Volume per atom and density of crystals that contain niobium

Here you will find 8 crystals that contain niobium, each with its volume per atom and density as calculated in VASP at the PBEsol level.

| crystal | structure | volume per atom (Å³) | density (g/cm³) |
|---|---|---|---|
| HfNbP2 | P-6m2 | 16.7 | 8.3 |
| CaNb2O6 | P4_2/mnm | 12.5 | 4.8 |
| NbS | P6_3/mmc | 18.4 | 5.7 |
| Ca3NbVO8 | Cm | 13.7 | 3.6 |
| Hf3Nb3B4 | Amm2 | 13.2 | 10.8 |
| Ba3NbAlO7 | I4mm | 14.4 | 6.2 |
| TaNb4VN6 | P-62m | 10.3 | 9.2 |
| TiNbAl5Mo | P4/mmm | 15.6 | 4.9 |

Looking at the volume per atom, TaNb4VN6 is at the low end of the table with 10.3 Å³ and NbS at the high end with 18.4 Å³. Knowing the density of a crystal in this table tells you little about its volume per atom. Density is the mean atomic mass divided by the volume per atom. With the mass in u and the volume in Å³, multiplying the ratio by 1.6605 gives g/cm³. Whether all of these crystals can be made is not something these calculations show. A few of them exist only on paper.